I ran r2SCAN calculations in the unnamed plane-wave code for 7 crystals of space group R-3m. The table gives their phonon-limited resistivity at 300 K and volume per atom.

```
crystal  resistivity from phonons at 300 K (μΩ cm)  volume per atom (Å³)
Y2C                                          59.81                  23.2
Zr2CN                                        12.80                  12.6
Hf2GaC                                       17.70                  16.1
Pd5Pt3                                       11.65                  15.0
Hf2CN                                        11.08                  12.1
Mg2InN                                       30.45                  16.9
PtIr                                          8.80                  14.7
```

- Crystals with a larger volume per atom mostly have a higher phonon-limited resistivity at 300 K as well. It is a tendency, not a strict rule.
- Pd5Pt3 and Zr2CN go against this. Pd5Pt3 has the larger volume per atom, 15.0 Å³ against 12.6 Å³. Yet its phonon-limited resistivity at 300 K is lower, 11.65 μΩ cm against 12.80 μΩ cm.
- Split the table by whether the crystals contain nitrogen. The 3 that do average 13.9 Å³ in volume per atom, the others 17.2 Å³.